Calculations with SG4, carried out in VASP, gave the elastic constant C13 and Poisson's ratio of 15 crystals of four elements shown in the table.

| crystal | structure | C13 (GPa) | Poisson's ratio |
|---|---|---|---|
| GaAgHg2Te4 | I-42m | 39 | 0.347 |
| InCu2BSe4 | I-4 | 67 | 0.333 |
| InCdAsTe | R3m | 31 | 0.329 |
| Zn2GaAgTe4 | I-42m | 41 | 0.323 |
| GaHgSbSe | R3m | 32 | 0.307 |
| GaHgSbTe | R3m | 30 | 0.306 |
| In4GeSb2Te | I-42m | 34 | 0.305 |
| Al4GaAs3N2 | I-4m2 | 79 | 0.297 |
| AlTlAsP | R3m | 36 | 0.292 |
| Ga3CuP2S2 | P-4m2 | 68 | 0.290 |
| Ga3CuP2Se2 | P-4m2 | 61 | 0.290 |
| Ga3CuP2Te2 | P-4m2 | 54 | 0.289 |
| Ba2HfSe2S2 | I4/mmm | 25 | 0.279 |
| Al4GaSb2As3 | I-4m2 | 50 | 0.279 |
| Al4GaAs3P2 | I-4m2 | 60 | 0.275 |

Of the crystals in the table, GaAgHg2Te4 had the highest Poisson's ratio (0.347) and Al4GaAs3P2 the lowest Poisson's ratio (0.275). Within this table, the Poisson's ratio could not be predicted from the elastic constant C13.

Whether all of these crystals can actually be made was not addressed by the calculations, and some of them exist only on paper.